### Crystals of space group R-3m, calculated mean nearest-neighbour distance and density

For 9 crystals of space group R-3m, we calculated the mean nearest-neighbour distance and density with PBEsol, using VASP. The results are collected in the table below. No calculation was needed for the mean atomic mass, which is given by the formula.

| crystal | mean nearest-neighbour distance (Å) | mean atomic mass (u) | density (g/cm³) |
|---|---|---|---|
| V2O3 | 1.76 | 30.0 | 2.7 |
| Al4GaN5 | 2.03 | 24.8 | 4.8 |
| Mg4ZnO5 | 2.11 | 24.3 | 4.3 |
| CoPtSi2Ge2 | 2.37 | 75.9 | 8.3 |
| CoNiRu2 | 2.54 | 79.9 | 11.1 |
| TiTaW2Mo4 | 2.71 | 122.5 | 13.0 |
| AgW | 2.76 | 145.9 | 15.1 |
| NaPrS2 | 2.83 | 57.0 | 4.0 |
| Sr2InCdHg4 | 3.18 | 150.6 | 9.9 |

At the top of the range in density sits AgW with 15.1 g/cm³, and at the bottom V2O3 with 2.7 g/cm³. As a rule, the density tends to be higher where the mean atomic mass is higher.

An example that does not fit is V2O3, whose mean atomic mass (30.0 u) is higher than that of Mg4ZnO5 (24.3 u), although its density (2.7 g/cm³) is lower than that of Mg4ZnO5 (4.3 g/cm³). Density is the mean atomic mass divided by the volume per atom. The atoms of V2O3 are heavier than those of Mg4ZnO5, yet V2O3 is less dense, because its volume per atom of 18.1 Å³ is larger than the 9.4 Å³ of Mg4ZnO5.